This table lists 12 films with (100) faces with their band gap and electron affinity. All values were calculated with r2SCAN+rVV10 in VASP. For the crystal structures, a prior relaxation with PBEsol was used.

```
crystal         crystal structure             film  band gap (eV)  electron affinity (eV)
SiO2(100)                  rutile            8.4 Å           5.46                     3.7
YbH2(100)                    Pnma           11.3 Å           3.50                     2.3
Mg4CdS5(100)                I-4m2            8.1 Å           3.13                     3.3
Ga2O3(100)                   C2/m           17.9 Å           2.87                     4.5
Li2SnO3(100)               Cmc2_1           10.1 Å           2.84                     3.7
MgZn4S5(100)                  I-4           12.8 Å           2.09                     4.2
Mg5TeS4(100)                I-4m2            4.1 Å           1.63                     3.0
SiSn(100)                    Ama2  6.3 Å, H-capped           1.55                     3.4
BaZnAsF(100)               P4/nmm            8.4 Å           1.34                     2.4
BaTe3(100)                P-42_1m           15.8 Å           1.09                     4.1
Pb4TeSe2S(100)             I4/mmm           12.3 Å           0.90                     3.5
Al5As3P2(100)               I-4m2            5.9 Å           0.50                     5.2
```

The largest electron affinity in the table belongs to Al5As3P2(100), at 5.2 eV, and the smallest to YbH2(100), at 2.3 eV. As far as this table goes, band gap does not follow electron affinity in any clear way.